Band gaps in a set of crystals that contain zirconium

Using GPAW 26.7.0 at the PBEsol level, I obtained the band gaps for 11 crystals that contain zirconium, as tabulated below. All structures were relaxed with LDA prior to the calculations reported here. The column of mean atomic masses reflects only the composition given by each formula, not the calculations.

| crystal | mean atomic mass (u) | band gap (eV) |
|---|---|---|
| BaZrO3 (cubic perovskite) | 55.3 | 3.16 |
| Sr2ZrRuO6 (P4/mbm) | 46.4 | 0.00 |
| Zr2TaWSi4 (Pm) | 82.4 | 0.00 |
| Ba4ZrSnO8 (C2/m) | 63.4 | 3.42 |
| ZrSiO4 (Cmmm) | 30.6 | 1.39 |
| ZrS (P4/nmm) | 61.6 | 0.00 |
| ZrTiNi2Si4 (Pm) | 46.1 | 0.00 |
| Zr2TiWSi4 (Pm) | 65.8 | 0.00 |
| ZrSnPb2O6 (P4/mmm) | 72.0 | 2.35 |
| BaZr2PbO6 (P4/mmm) | 62.3 | 3.37 |
| ZrSiGe2O8 (Cmm2) | 32.7 | 2.28 |

Sorting the crystals by band gap reveals no clear pattern in the mean atomic mass. I find a mean band gap of 3.32 eV for the 3 crystals that contain barium, and of 0.75 eV for all others. These calculations do not show whether all of these crystals can be made, and some of them exist only on paper.